The density and volume per atom shown for the following 14 crystals of two elements were obtained by calculation, with PBE as the method and VASP 6.6.1 as the code.

\begin{tabular}{lrrr}
\hline
crystal & structure & density (g/cm³) & volume per atom (Å³) \\
\hline
NbC2 & P6/mmm & 7.15 & 9.05 \\
Si2B3 & C2/m & 3.06 & 9.62 \\
Al8N7 & Cm & 3.08 & 11.30 \\
CoW3 & Cu3Au type & 17.07 & 14.85 \\
HfC & zinc blende & 9.88 & 16.01 \\
Mg2Be & P6/mmm & 1.81 & 17.65 \\
Pb3O2 & P-3m1 & 10.52 & 20.64 \\
LiSe3 & P4/mmm & 4.75 & 21.33 \\
LiCl & P2\_1 & 1.62 & 21.78 \\
LiY & Cmcm & 3.16 & 25.17 \\
Bi3H & Cu3Au type & 9.84 & 26.49 \\
SiSn4 & P2/m & 6.29 & 26.56 \\
Ca2Ge3 & I4\_132 & 3.05 & 32.44 \\
SbSe5 & P4/mmm & 4.07 & 35.14 \\
\hline
\end{tabular}

The largest volume per atom in the table belongs to SbSe5, at 35.14 Å³, and the smallest to NbC2, at 9.05 Å³. In this table, the volume per atom and the density show no clear relation to each other. The density of a crystal follows from two numbers: the mean atomic mass and the volume per atom. Dividing the first, in u, by the second, in Å³, and multiplying by 1.6605 gives g/cm³.